Overview of the calculated lattice parameter a and density of states near the Fermi level of crystals of space group I4/mmm that contain nitrogen

For 9 crystals of space group I4/mmm that contain nitrogen, the lattice parameter a and density of states near the Fermi level were calculated with optB86b-vdW. The calculations were performed with VASP, and the results are collected in the table.

| crystal | a (Å) | DOS within 0.2 eV of the Fermi level (states/eV per atom) |
|---|---|---|
| ZrW2N3 | 3.118 | 0.53 |
| Ti2VCN2 | 2.960 | 0.42 |
| ZrTi2N3 | 3.096 | 0.39 |
| Hf2Ti3C2N3 | 3.139 | 0.36 |
| Zr2HfN3 | 3.222 | 0.31 |
| Ti3C2N | 3.032 | 0.27 |
| Zr3C2N | 3.293 | 0.23 |
| Hf3C2N | 3.248 | 0.20 |
| Th2BiN2 | 4.063 | 0.17 |

The lattice parameters a and densities of states near the Fermi level in the table are broadly anticorrelated: crystals with a larger lattice parameter a mostly show a lower density of states near the Fermi level. Counter to this tendency, the density of states near the Fermi level of ZrW2N3 (0.53 states/eV per atom) is higher than that of Ti3C2N (0.27 states/eV per atom), even though the lattice parameter a of ZrW2N3 is larger (3.118 Å vs 3.032 Å).